Crystals that contain titanium: band gaps

Calculations with r2SCAN+D3(BJ) in the unnamed plane-wave code gave the band gaps listed here. The table holds 7 crystals that contain titanium. The structures used here come from an earlier relaxation with PBE. Note on the mass column: it is taken from the formula, not from the calculations.

```
crystal      structure  mean atomic mass (u)  band gap (eV)
HfTi4N5           R-3m                  44.0            0.0
Zr3TiO8           Pmm2                  37.5            3.0
TiNb2N3           C2/m                  45.9            0.0
HfTi3O8           C2/m                  37.5            2.3
Ti3NbSi2Ge2         Pm                  54.7            0.0
TiSO5             Pnma                  22.8            2.5
TiWO5           Pmn2_1                  44.5            1.5
```

Compare HfTi4N5 and TiWO5. The mean atomic mass is almost equal (44.0 u, 44.5 u). The band gap is not (0.0 eV, 1.5 eV). Mean atomic mass and band gap tend to move in opposite directions. Where the mean atomic mass is higher, the band gap is usually smaller. The tendency does not hold for Zr3TiO8 and TiSO5. The mean atomic mass is 37.5 u for Zr3TiO8 and 22.8 u for TiSO5. The band gap is 3.0 eV for Zr3TiO8 and 2.5 eV for TiSO5, so larger for Zr3TiO8.